## Computed lattice parameter a and maximum zone-centre phonon frequency without LO shift for crystals with the zinc-blende structure

Each row of the table is one of 12 crystals with the zinc-blende structure. The columns give the lattice parameter a and maximum zone-centre phonon frequency without LO shift. These are results of PBEsol calculations in Quantum ESPRESSO.

\begin{tabular}{lrr}
\hline
crystal & a (Å) & max. phonon at Γ, no LO shift (cm⁻¹) \\
\hline
PbSe & 6.777 & 123.7 \\
CdTe & 6.502 & 143.2 \\
CuI & 5.936 & 145.6 \\
CdSe & 6.090 & 166.8 \\
HfGe & 6.016 & 206.4 \\
TaGe & 5.779 & 243.1 \\
MnN & 4.204 & 509.6 \\
GaN & 4.498 & 536.4 \\
SnC & 5.032 & 556.5 \\
FeN & 4.173 & 649.7 \\
GeC & 4.564 & 662.4 \\
SiC & 4.356 & 789.0 \\
\hline
\end{tabular}

The maximum zone-centre phonon frequency without LO shift ranges from 123.7 cm⁻¹ for PbSe to 789.0 cm⁻¹ for SiC. The lattice parameter a and the maximum zone-centre phonon frequency without LO shift tend to move in opposite directions. There may be exceptions. Not every pair follows the trend. For GeC, the lattice parameter a is 4.564 Å and the maximum zone-centre phonon frequency without LO shift is 662.4 cm⁻¹. For MnN, they are 4.204 Å and 509.6 cm⁻¹. So GeC has the larger lattice parameter a but the higher maximum zone-centre phonon frequency without LO shift. Take the 3 crystals that contain carbon. Their maximum zone-centre phonon frequencies without LO shift average 669.3 cm⁻¹. The remaining crystals average 302.7 cm⁻¹.